Here are 7 crystals of space group Cmm2 that contain nitrogen with their lattice parameter b, density and lattice parameter a. These values come from PBEsol calculations run in Quantum ESPRESSO 7.5. Only the mean atomic mass is not a result of the calculations, since it is just the formula weight divided by the number of atoms. These numbers do not show which of the crystals can be made. Some of them have so far only been described on paper.

| crystal | mean atomic mass (u) | b (Å) | density (g/cm³) | a (Å) |
|---|---|---|---|---|
| AlGa3P2N2 | 40.76 | 7.04 | 4.4 | 7.010 |
| MnCrN2F2 | 28.82 | 7.04 | 4.5 | 6.221 |
| AlGa3As2N2 | 51.75 | 7.19 | 5.3 | 7.111 |
| Zn3Al2Ge3N8 | 36.25 | 6.37 | 5.3 | 6.367 |
| Sc3In5N8 | 51.31 | 6.99 | 5.7 | 6.982 |
| AlGa3Sb2N2 | 63.46 | 8.04 | 5.7 | 6.395 |
| Ga3In5N8 | 55.96 | 6.77 | 6.7 | 6.770 |

Of all the entries, AlGa3P2N2 has the lowest density (4.4 g/cm³), while Ga3In5N8 has the highest (6.7 g/cm³). Mean atomic mass and density broadly move in the same direction in this set: a higher mean atomic mass tends to come with a higher density. For AlGa3P2N2 and MnCrN2F2, the mean atomic mass is 40.76 u and 28.82 u, and the density is 4.4 g/cm³ and 4.5 g/cm³. Here the crystal with the higher mean atomic mass has the lower density, against the tendency.